### Point defects in crystals that contain tin: substitution energy, distance to the site's neighbours, maximum gap near the Fermi level and change in volume per atom

We list 12 point defects in crystals that contain tin in the table below. Each row shows the substitution energy, distance to the site's neighbours, maximum gap near the Fermi level and change in volume per atom of one crystal. These values were computed with PBEsol in the unnamed code.

| crystal | crystal structure | defect | substitution energy (eV) | mean distance to neighbours (Å) | max. gap near the Fermi level (eV) | change in volume (%) |
|---|---|---|---|---|---|---|
| Ca2SnO4 | Pbam | C-doped, cell of 56 atoms | 8.93 | 2.103 | 0.98 | 1.0 |
| SnO2 | Pa-3 | As-doped, cell of 24 atoms | 6.18 | 2.262 | 0.50 | 9.3 |
| ZnSi2SnO7 | C2 | Ge-doped, cell of 33 atoms | 3.46 | 1.762 | 2.91 | 1.4 |
| Ge2SnN4 | Imma | C-doped, cell of 28 atoms | 2.94 | 2.071 | 0.29 | 0.9 |
| Si13Sn | R3 | Co-doped, cell of 28 atoms | 1.47 | 2.258 | 0.21 | -1.7 |
| Cu2ZnSnSe4 | I-42m | Au-doped, cell of 32 atoms | 0.72 | 2.549 | 0.22 | 1.5 |
| SrSnO3 | Imma | Ge-doped, cell of 30 atoms | 0.21 | 1.938 | 1.73 | -2.7 |
| Cu2ZnSnS4 | I-4 | Hf-doped, cell of 40 atoms | -0.17 | 2.401 | 0.32 | 2.2 |
| CdCu2SnSe4 | I-42m | Al-doped, cell of 32 atoms | -1.05 | 2.417 | 0.29 | -1.8 |
| Ba2SnO4 | I4/mmm | Si-doped, cell of 35 atoms | -2.32 | 1.860 | 2.65 | -3.4 |
| MgSnO3 | R-3 | Si-doped, cell of 40 atoms | -2.64 | 1.845 | 2.80 | -2.6 |
| ZnCdSn2O6 | R3 | Ta-doped, cell of 40 atoms | -3.20 | 2.009 | 1.38 | 0.8 |

No crystal in the table has a maximum gap near the Fermi level above that of Ge-doped ZnSi2SnO7, which is 2.91 eV. None has a maximum gap near the Fermi level below that of Co-doped Si13Sn, which is 0.21 eV. Crystals with a larger maximum gap near the Fermi level mostly have a smaller distance to the site's neighbours. As-doped SnO2 and C-doped Ge2SnN4 go against this tendency. The maximum gap near the Fermi level of As-doped SnO2 is larger, at 0.50 eV against 0.29 eV. Yet its distance to the site's neighbours is larger, at 2.262 Å against 2.071 Å. The 7 crystals that contain oxygen have a mean maximum gap near the Fermi level of 1.85 eV. The remaining crystals have a mean of 0.27 eV. These defects are uncharged. Their energies refer to atoms exchanged with the pure elements.